Here we collect 14 films that contain phosphorus and list their minimum direct gap and electron affinity. All values were calculated with PBE+D3, using CP2K. The structures used here had already been relaxed with another method, PBE.

<table>
<tr><th>crystal</th><th>crystal structure</th><th>film</th><th>minimum direct gap (eV)</th><th>electron affinity (eV)</th></tr>
<tr><td>K3P(0001)</td><td>P6_3/mmc</td><td>15.2 Å</td><td>0.339</td><td>1.9</td></tr>
<tr><td>Ga4SbAsP2(11-20)</td><td>R3m</td><td>6.1 Å</td><td>0.405</td><td>4.7</td></tr>
<tr><td>Ga5SbAs2P2(11-20)</td><td>R3m</td><td>6.1 Å</td><td>0.416</td><td>4.7</td></tr>
<tr><td>Al2Ga3As3P2(11-20)</td><td>R3m</td><td>6.0 Å</td><td>0.485</td><td>5.0</td></tr>
<tr><td>K4ZnP2(11-20)</td><td>R-3m</td><td>5.7 Å</td><td>0.558</td><td>1.5</td></tr>
<tr><td>CdSnSbP(11-20)</td><td>R3m</td><td>8.7 Å</td><td>0.662</td><td>4.4</td></tr>
<tr><td>Ga2AsP(11-20)</td><td>R3m</td><td>6.0 Å</td><td>0.662</td><td>4.8</td></tr>
<tr><td>In2PN(11-20)</td><td>P3m1</td><td>7.8 Å</td><td>0.696</td><td>4.7</td></tr>
<tr><td>Ga2In2AsP3(11-20)</td><td>R3m</td><td>6.1 Å</td><td>0.713</td><td>4.7</td></tr>
<tr><td>In3Sb2P(11-20)</td><td>P3m1</td><td>9.1 Å</td><td>0.793</td><td>3.9</td></tr>
<tr><td>Al3Ga3Sb3As2P(10-10)</td><td>P31m</td><td>6.3 Å</td><td>0.822</td><td>4.5</td></tr>
<tr><td>Li3P(11-20)</td><td>P6_3/mmc</td><td>4.2 Å</td><td>0.897</td><td>2.3</td></tr>
<tr><td>GaIn4As3P2(100)</td><td>Imm2</td><td>4.2 Å</td><td>1.312</td><td>3.9</td></tr>
<tr><td>GaP(11-20)</td><td>wurtzite</td><td>5.8 Å</td><td>1.526</td><td>4.5</td></tr>
</table>

Knowing the electron affinity of a crystal here tells you little about its minimum direct gap. The minimum direct gap runs from 0.339 eV for K3P(0001) up to 1.526 eV for GaP(11-20).